Table of maximum shift of a host atom, density of states near the Fermi level and defect formation energy for point defects in crystals that contain carbon

VASP was used to calculate the maximum shift of a host atom, density of states near the Fermi level and defect formation energy of 10 point defects in crystals that contain carbon with r2SCAN, and the results were entered in the table.

```
crystal	crystal structure	defect	max. shift of a host atom (Å)	DOS within 0.4 eV of the Fermi level (states/eV per atom)	defect formation energy (eV)
Ta8C5	R-3m	Ta vacancy (4-fold site), cell of 25 atoms	0.1	0.41	4.119
Zr3Ta3Al2C4	P-3m1	Ta vacancy (6-fold site), cell of 35 atoms	0.1	0.35	7.099
Ta2VC3	I4/mmm	V vacancy, cell of 29 atoms	0.2	0.27	3.241
Ta2Nb2CN3	P3m1	Ta vacancy (next to 3 C and 3 N), cell of 31 atoms	0.1	0.27	3.961
Zr2CS	P6_3/mmc	S interstitial, cell of 33 atoms	1.4	0.24	4.986
HfTi2C3	P-3m1	O interstitial, cell of 25 atoms	0.2	0.15	1.307
Ge7C	P3m1	C interstitial, cell of 33 atoms	0.8	0.14	0.946
HfTiC2	R-3m	H interstitial, cell of 29 atoms	0.1	0.14	0.660
Si7C	Amm2	O interstitial, cell of 33 atoms	0.4	0.07	-3.205
Si6GeC5	Pmm2	C-on-Si antisite (site 2 of 4), cell of 48 atoms	0.4	0.06	2.624
```

The table showed a tendency for crystals of higher defect formation energy to have a higher density of states near the Fermi level. An exception was the C-on-Si antisite in Si6GeC5: its defect formation energy of 2.624 eV was higher than the 0.660 eV of the H interstitial in HfTiC2, yet its density of states near the Fermi level, 0.06 states/eV per atom, was lower than that of the H interstitial in HfTiC2, 0.14 states/eV per atom. The Ta vacancy in Ta8C5 showed the highest density of states near the Fermi level in the table (0.41 states/eV per atom), while the lowest density of states near the Fermi level, 0.06 states/eV per atom, was found for the C-on-Si antisite in Si6GeC5. The energies listed were for neutral defects, where atoms were exchanged with the pure elements.